Computed ionisation energy and band gap for films that contain germanium

The following table holds calculated ionisation energy and band gap for 9 films that contain germanium. VASP 6.6.1 was used with rSCAN for all of them. Before these calculations, all structures were relaxed with r2SCAN.

| crystal | crystal structure | film | ionisation energy (eV) | band gap (eV) |
|---|---|---|---|---|
| Mg2Ge(110) | antifluorite | 11.2 Å | 4.12 | 0.41 |
| Sc2GeTe4(100) | I-4m2 | 8.7 Å | 4.91 | 0.71 |
| Si2GeN4(010) | P2_1/m | 4.4 Å | 6.14 | 0.91 |
| ZnCu2GeSe2S2(110) | Pmn2_1 | 10.0 Å | 5.11 | 1.26 |
| Sc2Ge2Te4Se(010) | Cm | 11.5 Å | 5.16 | 1.32 |
| TiGeO4(100) | P-42_1m | 9.1 Å | 8.32 | 2.47 |
| GeO2(100) | rutile | 11.1 Å | 8.86 | 2.76 |
| LaTaSiGeO8(100) | I-4m2 | 10.4 Å | 7.22 | 3.01 |
| SiGeO4(110) | C222_1 | 14.9 Å | 8.67 | 4.90 |

As a rule, a larger band gap goes with a higher ionisation energy in this table. Compare ZnCu2GeSe2S2(110) with Si2GeN4(010). ZnCu2GeSe2S2(110) has a band gap of 1.26 eV, Si2GeN4(010) one of 0.91 eV. Still, ZnCu2GeSe2S2(110) has a lower ionisation energy, with 5.11 eV against 6.14 eV.

The highest ionisation energy in the table belongs to GeO2(100), at 8.86 eV. The lowest belongs to Mg2Ge(110), at 4.12 eV. Split the table into two groups. The 4 crystals that contain oxygen have a mean ionisation energy of 8.27 eV. The rest have a mean of 5.09 eV.